# Results of a calculation of density and band gap for crystals of space group Amm2 that contain sulfur

For this numerical experiment the density and band gap of 12 crystals of space group Amm2 that contain sulfur were calculated with r2SCAN, using the unnamed plane-wave code, and the results are collected in the following table. Unlike the other columns, the mean atomic mass was not calculated but derived from the formula of each crystal.

| crystal | mean atomic mass (u) | density (g/cm³) | band gap (eV) |
|---|---|---|---|
| BaSrZn2S2O2 | 56.48 | 5.1 | 2.81 |
| Zn2Cd2SeS3 | 66.34 | 4.8 | 1.53 |
| CaTi2PbSO5 | 45.51 | 5.1 | 2.04 |
| Nb6PbS16 | 55.55 | 4.0 | 0.00 |
| In8Ge2Sb4SeS | 103.87 | 5.4 | 0.00 |
| Ag5PS4I2 | 79.36 | 5.4 | 1.51 |
| LiGaS2 | 35.20 | 3.0 | 2.40 |
| Ag5PS4Cl2 | 64.12 | 4.9 | 1.83 |
| Zn4SeS3 | 54.58 | 4.5 | 2.30 |
| Cd4SeS3 | 78.10 | 4.9 | 1.30 |
| CsSN | 59.66 | 3.8 | 0.00 |
| Zn4TeSe2S | 72.39 | 5.2 | 1.12 |

A close match in mean atomic mass between BaSrZn2S2O2 and Nb6PbS16, 56.48 u compared with 55.55 u, does not carry over to the density, which is 5.1 g/cm³ for the former and 4.0 g/cm³ for the latter. On the whole, the density is higher where the mean atomic mass is higher, even if not every pair of crystals follows this pattern. An exception to the trend appears when CsSN is compared with CaTi2PbSO5. The mean atomic mass of CsSN, 59.66 u, is higher than that of CaTi2PbSO5, 45.51 u, and still its density is lower, 3.8 g/cm³ against 5.1 g/cm³. Even with its heavier atoms, CsSN ends up less dense than CaTi2PbSO5. The volume per atom of CsSN is 26.1 Å³, compared with 14.8 Å³ for CaTi2PbSO5, and as density equals mean atomic mass divided by volume per atom, this explains the difference. Another exception is found when Zn2Cd2SeS3 is compared with BaSrZn2S2O2. With 66.34 u against 56.48 u, Zn2Cd2SeS3 has the higher mean atomic mass of the two, yet its density is lower, namely 4.8 g/cm³ as opposed to 5.1 g/cm³ for BaSrZn2S2O2. That Zn2Cd2SeS3 is less dense than BaSrZn2S2O2 even though its atoms are heavier is explained by the room they occupy, with a volume per atom of 23.1 Å³ against 18.6 Å³. Density being mean atomic mass divided by volume per atom, the larger volume outweighs the greater mass.

Calculations of this kind do not show whether all of these crystals can actually be made, and some of them exist only on paper.